**Crystals of space group I-42d that contain selenium: minimum direct gap and lattice parameter a**

Using CP2K with LDA, we obtained the minimum direct gap and lattice parameter a of 6 crystals of space group I-42d that contain selenium, listed in the table below. Unlike the other columns, the mean atomic mass comes from the formula and not from the calculations.

| crystal | minimum direct gap (eV) | a (Å) | mean atomic mass (u) |
|---|---|---|---|
| AlCuSe2 | 0.994 | 5.5210 | 62 |
| Al2GeSe | 1.313 | 5.6661 | 51 |
| Zn2TeSe | 1.202 | 5.8065 | 84 |
| AlAgSe2 | 1.050 | 5.8495 | 73 |
| Mg2TeSe | 2.115 | 6.1750 | 64 |
| Cd2TeSe | 0.461 | 6.2450 | 108 |

- Of all entries, Cd2TeSe has the largest lattice parameter a, 6.2450 Å, and AlCuSe2 the smallest, 5.5210 Å.
- Crystals with a higher mean atomic mass mostly have a larger lattice parameter a as well.
- Compare Zn2TeSe and Mg2TeSe: the mean atomic mass is 84 u for Zn2TeSe and 64 u for Mg2TeSe, while the lattice parameter a is 5.8065 Å and 6.1750 Å. Against the tendency, the lattice parameter a of Zn2TeSe is smaller.
- Averaged over the 3 crystals that contain tellurium, the lattice parameter a is 6.0755 Å. The remaining crystals average 5.6789 Å.